### Results table: refractive index at 193 nm and extinction coefficient at 589 nm of crystals of two elements

Calculated with PBEsol in GPAW, the refractive index at 193 nm and extinction coefficient at 589 nm of 9 crystals of two elements are collected in the table below. The column for mean atomic mass follows from each formula and is not an output of the calculations.

\begin{tabular}{lrrrr}
\hline
crystal & structure & refractive index at 193 nm & extinction coefficient at 589 nm & mean atomic mass (u) \\
\hline
SiN2 & Pa-3 & 3.188 & 0.00 & 18.70 \\
Ga2S3 & Cc & 2.343 & 0.06 & 47.13 \\
IrGe & Pnma & 2.222 & 2.15 & 132.43 \\
TeO2 & P4\_12\_12 & 2.022 & 0.00 & 53.20 \\
TaAg & CsCl type & 1.972 & 2.97 & 144.41 \\
MoGe2 & P6\_222 & 1.776 & 3.09 & 80.40 \\
IrPb & NiAs type & 1.135 & 3.31 & 199.71 \\
TiIr & CsCl type & 1.098 & 2.16 & 120.04 \\
Mo2Si & P-31m & 1.006 & 3.10 & 73.33 \\
\hline
\end{tabular}

By and large, refractive index at 193 nm decreases as extinction coefficient at 589 nm increases across these crystals. Compare MoGe2 with TiIr. The extinction coefficient at 589 nm of MoGe2 is higher (3.09 against 2.16), yet its refractive index at 193 nm (1.776) is higher than that of TiIr (1.098). Of all entries, SiN2 has the highest refractive index at 193 nm at 3.188, while Mo2Si has the lowest at 1.006. With an extinction coefficient at 589 nm of 2.15 for IrGe and 2.16 for TiIr, the two are close in extinction coefficient at 589 nm. Their refractive indices at 193 nm, 2.222 and 1.098, are not.